Crystals of four elements compared by electronic permittivity and minimum direct gap

For 8 crystals of four elements, the electronic permittivity and minimum direct gap below were calculated with AK13 in VASP. Before these calculations, the crystal structures were relaxed with PBEsol.

```
crystal            electronic relative permittivity  minimum direct gap (eV)
Ba2TiPbO6 (Fm-3m)                             5.577                    1.888
Al2GaInN4 (P3m1)                              5.007                    1.885
YAl2InN4 (P3m1)                               5.255                    2.263
Ba2TiSnO6 (Fm-3m)                             4.806                    3.351
ScAl2InN4 (P3m1)                              5.165                    2.373
Ba2ZrTiO6 (Fm-3m)                             5.152                    2.901
Ba2HfTiO6 (Fm-3m)                             4.973                    2.990
Al2InBN4 (P3m1)                               5.284                    1.652
```

As a tendency, the minimum direct gap is smaller where the electronic permittivity is higher. Compare YAl2InN4 and Al2GaInN4: YAl2InN4 has the higher electronic permittivity (5.255, 5.007), but the larger minimum direct gap (2.263 eV, 1.885 eV). The largest minimum direct gap belongs to Ba2TiSnO6, at 3.351 eV, and the smallest minimum direct gap to Al2InBN4, at 1.652 eV. The 4 crystals that contain indium have a mean minimum direct gap of 2.043 eV, the others one of 2.782 eV.